## Computed band gaps of crystals of space group P-6m2

In FLEUR MaX-R8.1, we ran WC calculations on 7 crystals of space group P-6m2. The table holds the resulting band gaps. Before these calculations, the structures had been relaxed with another method, rev-vdW-DF2. The mean atomic mass in the table is not a result of the calculations. It follows directly from the chemical formula.

| crystal | band gap (eV) | mean atomic mass (u) |
|---|---|---|
| BN | 4.25 | 12.4 |
| WMoS4 | 0.86 | 68.0 |
| WMoSe4 | 0.85 | 99.3 |
| WMoTe4 | 0.72 | 131.7 |
| Mo2Te3Se | 0.33 | 108.9 |
| ReMoSe4 | 0.00 | 99.7 |
| TaWP2I2 | 0.00 | 113.4 |

In most cases, the crystals whose band gap is larger are those whose mean atomic mass is lower. One exception is WMoTe4, whose band gap of 0.72 eV is larger than the 0.00 eV of ReMoSe4, whilst its mean atomic mass, 131.7 u, is higher than 99.7 u.